Calculated electron affinity, surface energy, ionisation energy and band gap of films with (100) faces that contain sulfur

Below are 11 films with (100) faces that contain sulfur with their electron affinity, surface energy, ionisation energy and band gap. Every value comes from a PBE calculation in VASP 6.6.1.

\begin{tabular}{lrrrrrr}
\hline
crystal & crystal structure & film & electron affinity (eV) & surface energy (J/m²) & ionisation energy (eV) & band gap (eV) \\
\hline
In2SeS2(100) & C2 & 4.9 Å & 5.25 & 0.3 & 6.007 & 0.76 \\
Sn2SeS(100) & Pmn2\_1 & 6.2 Å & 4.30 & 0.4 & 5.097 & 0.80 \\
Pb5Se2S3(100) & Imm2 & 8.6 Å & 3.33 & 0.2 & 4.657 & 1.33 \\
Rb2S3(100) & Cmc2\_1 & 15.1 Å & 3.07 & 0.2 & 4.428 & 1.36 \\
ZrSO(100) & P4/nmm & 9.0 Å & 4.35 & 0.7 & 5.946 & 1.60 \\
SnPb4S5(100) & I4/mmm & 4.2 Å & 3.12 & 0.2 & 4.749 & 1.63 \\
Zn4CdSe4S(100) & Imm2 & 8.2 Å & 4.00 & 0.3 & 5.803 & 1.80 \\
Zn4CdS5(100) & I-4m2 & 7.8 Å & 3.90 & 0.4 & 5.953 & 2.06 \\
Mg5TeSe3S(100) & Imm2 & 4.3 Å & 3.20 & 0.4 & 5.685 & 2.49 \\
CdSO4(100) & Pmn2\_1 & 16.4 Å & 4.85 & 0.3 & 7.609 & 2.76 \\
CsRbGa2S4(100) & C2 & 7.1 Å & 1.79 & 0.1 & 4.684 & 2.89 \\
\hline
\end{tabular}

As a rule, though not without exceptions, a higher ionisation energy goes with a larger electron affinity in this table. Compare SnPb4S5(100) with Pb5Se2S3(100): a higher ionisation energy for SnPb4S5(100) (4.749 eV against 4.657 eV) comes with a smaller electron affinity (3.12 eV against 3.33 eV). In2SeS2(100) has the largest electron affinity in the table, 5.25 eV, and CsRbGa2S4(100) has the smallest, at 1.79 eV. For Pb5Se2S3(100) and CsRbGa2S4(100), the ionisation energies almost match at 4.657 eV and 4.684 eV, yet the electron affinities are clearly apart, 3.33 eV against 1.79 eV.